**Calculated formation energy and volume per atom for crystals of space group C2/c**

For 12 crystals of space group C2/c, the formation energy and volume per atom were calculated at the MACE-MPA-0 level using MACE. The results are collected in the following table.

| crystal | formation energy (eV/atom) | volume per atom (Å³) |
|---|---|---|
| CoCu3 | 0.12 | 11.724 |
| FeNi | −0.01 | 11.443 |
| Ru2O3 | −0.89 | 10.639 |
| ZnH2SeO5 | −1.14 | 11.449 |
| RbBiO2 | −1.49 | 23.284 |
| Na2Al3AgO6 | −2.40 | 10.270 |
| Li2TiO3 | −2.76 | 8.972 |
| Li2ZrO3 | −2.83 | 10.480 |
| Li2HfO3 | −2.96 | 10.151 |
| TiSi2O6 | −3.01 | 12.081 |
| Ta2O5 | −3.02 | 12.367 |
| LaNbO4 | −3.28 | 14.417 |

The formation energy ranges from −3.28 eV/atom for LaNbO4 to 0.12 eV/atom for CoCu3. No clear trend connects the volume per atom with the formation energy for these crystals. Consider Li2TiO3 −2.76 eV/atom, Li2ZrO3 −2.83 eV/atom, Li2HfO3 −2.96 eV/atom. Only one element is exchanged, each time for the next one down the group, and the formation energy falls every time.